### Tabulated density, band gap and mean nearest-neighbour distance of crystals that contain tellurium

This memo reports the density, band gap and mean nearest-neighbour distance of 8 crystals that contain tellurium. All values were calculated with AM05 using VASP.

```
crystal	density (g/cm³)	band gap (eV)	mean nearest-neighbour distance (Å)
FeTe2 (Pnnm)	8.492	0.0	2.5116
Mg2TeS (Cm)	3.121	2.0	2.5491
GeSb2Te4 (I-4m2)	6.341	0.0	2.9773
Pb3Te2S (I4/mmm)	8.060	0.2	3.0419
HgCdTe2 (P-4m2)	6.763	0.0	2.8278
MgZnHgTe3 (Imm2)	5.771	0.7	2.7310
ZnTe (P6_3mc)	5.677	1.3	2.6344
ThBiTe (P4/nmm)	10.436	0.0	3.2148
```

A tendency is apparent: where the density is higher, the band gap is usually smaller. The tendency is not followed by Pb3Te2S and GeSb2Te4. Here Pb3Te2S has the higher density, 8.060 g/cm³ compared with 6.341 g/cm³, while its band gap of 0.2 eV is larger than the value of 0.0 eV for GeSb2Te4. The band gaps here are from AM05, which usually gives smaller values than measurement.